Elemental crystals: calculated density and volume per atom

The density and volume per atom in this table belong to 15 elemental crystals and result from calculations with PBE in VASP 6.6.1.

<table>
<tr><th>crystal</th><th>density (g/cm³)</th><th>volume per atom (Å³)</th></tr>
<tr><td>Au (I4/mmm)</td><td>18.23</td><td>17.9</td></tr>
<tr><td>Rh (P6_3mc)</td><td>10.33</td><td>16.5</td></tr>
<tr><td>Ag (bcc)</td><td>9.95</td><td>18.0</td></tr>
<tr><td>Ag (P2_1/c)</td><td>9.93</td><td>18.0</td></tr>
<tr><td>Nb (R-3m)</td><td>8.34</td><td>18.5</td></tr>
<tr><td>Tm (fcc)</td><td>8.22</td><td>34.1</td></tr>
<tr><td>Zn (Fm-3m)</td><td>6.26</td><td>17.4</td></tr>
<tr><td>In (Pmmm)</td><td>5.61</td><td>34.0</td></tr>
<tr><td>Y (P-3m1)</td><td>4.45</td><td>33.2</td></tr>
<tr><td>I (Cmmm)</td><td>4.41</td><td>47.8</td></tr>
<tr><td>As (I4_132)</td><td>2.90</td><td>43.0</td></tr>
<tr><td>Si (P6_422)</td><td>2.57</td><td>18.1</td></tr>
<tr><td>Mg (Cmcm)</td><td>1.75</td><td>23.0</td></tr>
<tr><td>Rb (fcc)</td><td>1.56</td><td>91.2</td></tr>
<tr><td>K (I4_1/amd)</td><td>0.85</td><td>76.5</td></tr>
</table>

- The density ranges from 0.85 g/cm³ for K up to 18.23 g/cm³ for Au.
- In general, a higher density goes with a smaller volume per atom in this table.
- Tm does not fit this tendency: its density is higher than that of Si (8.22 g/cm³ against 2.57 g/cm³), yet its volume per atom is larger, 34.1 Å³ against 18.1 Å³.
- Si packs its atoms more tightly, yet Tm is the denser crystal. This follows from the average atomic mass: 169 u for Tm against 28 u for Si.